# Change in volume per atom, density of states near the Fermi level and distance to the site's neighbours in a set of point defects in crystals that contain cobalt

Below you'll find change in volume per atom, density of states near the Fermi level and distance to the site's neighbours of 11 point defects in crystals that contain cobalt, as calculated with PBEsol in GPAW.

```
crystal	crystal structure	defect	change in volume (%)	DOS within 0.4 eV of the Fermi level (states/eV per atom)	mean distance to neighbours (Å)
LiCo6P4	P-6m2	12.5% Te	5.07	0.62	2.415
CoNiSi4	R-3m	25% Ge	4.25	0.22	2.364
YCo2	cubic Laves	25% Sr	2.83	1.24	3.016
Co2NiSi6	P-3m1	4.17% In	2.11	0.27	2.462
AlCo2Rh	Pmmm	25% Ag	1.65	1.29	2.620
V3Co	Pm-3n	12.5% Ga	1.11	1.05	2.621
TiNbCo4	F-43m	Zr-doped, cell of 24 atoms	0.94	1.42	2.814
Co3Pd	P-6m2	25% Pt	0.57	0.98	2.601
CoNi3Si8	Pm-3m	6.25% Al	0.35	0.19	2.370
LaCo2P2	I4/mmm	10% Cl	0.13	0.82	2.418
NbCo2	cubic Laves	W-doped, cell of 24 atoms	-0.55	1.54	2.762
```

By and large, the distance to the site's neighbours is larger for crystals whose density of states near the Fermi level is higher. Not every crystal follows the trend. For W-doped NbCo2 the density of states near the Fermi level is 1.54 states/eV per atom, higher than the 1.24 states/eV per atom of YCo2 with 25% Sr, and still its distance to the site's neighbours (2.762 Å) is smaller than that of YCo2 with 25% Sr (3.016 Å). The highest density of states near the Fermi level in the table belongs to W-doped NbCo2 at 1.54 states/eV per atom, and the lowest to CoNi3Si8 with 6.25% Al at 0.19 states/eV per atom.